Computed volume per atom and formation energy of selected crystals that contain bismuth

Using SevenNet-0 in SevenNet, I worked out the volume per atom and formation energy for 9 crystals that contain bismuth, and these calculated values make up the table below.

```
crystal,structure,volume per atom (Å³),formation energy (eV/atom)
Pt8Bi2Te,P4/mmm,18.845,-0.03
AlBiO3,Imma,11.040,-2.10
PbBi,WC type,31.818,0.03
TiZnBi2O6,P4mm,14.098,-1.82
KSrZrBiO6,F-43m,14.943,-2.20
BaNaHfBiO6,P4/nmm,14.834,-2.26
YBi,rock salt,31.847,-0.92
La2AlBiO6,R-3,14.250,-2.73
Co4GeBi,P-6m2,13.678,0.23
```

For these crystals, the volume per atom and the formation energy seem to vary independently of each other. YBi comes out with the largest volume per atom in the table, 31.847 Å³, whilst AlBiO3 has the smallest volume per atom, 11.040 Å³.